## Ionisation energy and band gap of films that contain selenium: calculated values

The table lists the ionisation energy and band gap of 19 films that contain selenium, as calculated at the LDA level with GPAW 26.7.0. The crystal structures had been relaxed beforehand with r2SCAN.

```
crystal,crystal structure,film,ionisation energy (eV),band gap (eV)
Ca3SeS2(11-20),P-6m2,10.0 Å,4.64,1.908
Cs2SeBr6(111),Fm-3m,12.3 Å,6.35,1.872
Zn2TeSe(11-20),P3m1,8.4 Å,5.75,1.853
BiSeI(010),Pnma,8.5 Å,6.07,1.810
Cd2HgTe2Se(11-20),P3m1,4.5 Å,5.52,1.696
Cs2Se(001),Pnma,21.4 Å,3.09,1.531
Li3AlGa2Se3S3(010),Cm,5.5 Å,5.25,1.487
Zn3TeSeS(100),Imm2,6.1 Å,5.53,1.469
Pb4Te2SeS(010),C2/m,4.4 Å,4.85,1.364
GeSnSeS(11-20),R3m,4.0 Å,5.02,1.080
Pb2SeS(100),P4/nmm,8.5 Å,4.80,1.047
Mg2SeS(100),Pmmn,9.4 Å,5.18,0.858
GeSn2Te2Se(11-20),P3m1,8.5 Å,4.90,0.832
SnSeS(110),Imma,5.3 Å,5.59,0.791
GaTlSe2(100),I4/mcm,8.0 Å,6.04,0.775
PbSe(001),rock salt,15.6 Å,4.61,0.663
InCuSe2(110),I-42d,8.1 Å,5.28,0.612
Pb2TeSe(110),P4mm,9.5 Å,4.89,0.556
HgSe(110),zinc blende,8.7 Å,5.55,0.541
```

No clear relation between the band gap and the ionisation energy is apparent in this table.